We report the formation energy, density and mean nearest-neighbour distance of 13 crystals that contain oxygen, calculated at the PBEsol level with GPAW. Values of the mean atomic mass are derived from the formula rather than from the calculations.

| crystal | structure | formation energy (eV/atom) | mean atomic mass (u) | density (g/cm³) | mean nearest-neighbour distance (Å) |
|---|---|---|---|---|---|
| Ba3WO6 | R-3 | −2.69 | 69 | 6.289 | 2.147 |
| Nb2AuBiO6 | Pmm2 | −1.90 | 69 | 8.808 | 2.055 |
| Ba2WTeO8 | I-4 | −2.24 | 60 | 5.941 | 1.959 |
| Sb2O3 | Pccn | −1.36 | 58 | 5.947 | 2.009 |
| ScTaSn2O6 | P4/mmm | −2.28 | 56 | 7.077 | 2.128 |
| ZnSnO2 | C2/m | −1.11 | 54 | 6.934 | 2.102 |
| Ag3PO4 | P-43n | −1.02 | 52 | 6.483 | 1.862 |
| SnO2 | P6_322 | −1.31 | 50 | 3.504 | 1.929 |
| Al2SnPbO6 | R32 | −2.04 | 48 | 7.404 | 1.978 |
| ZrHfTiGeO8 | P222 | −2.98 | 43 | 6.981 | 1.891 |
| V4P2O | P-6m2 | −0.87 | 40 | 5.215 | 2.092 |
| LuScTi2O7 | C2/m | −3.34 | 39 | 4.775 | 1.884 |
| MgTeO4 | Cmcm | −1.53 | 36 | 4.511 | 1.855 |

V4P2O shows the highest formation energy of the set (−0.87 eV/atom). At the other end lies LuScTi2O7, with −3.34 eV/atom. Comparison of the density with the formation energy reveals no consistent trend across these crystals. For ZnSnO2 and ZrHfTiGeO8, the density differs only slightly (6.934 g/cm³ versus 6.981 g/cm³), while the formation energy differs clearly (−1.11 eV/atom versus −2.98 eV/atom).

The synthesisability of all these crystals cannot be assessed from such calculations, and certain of them are known only as hypothetical structures.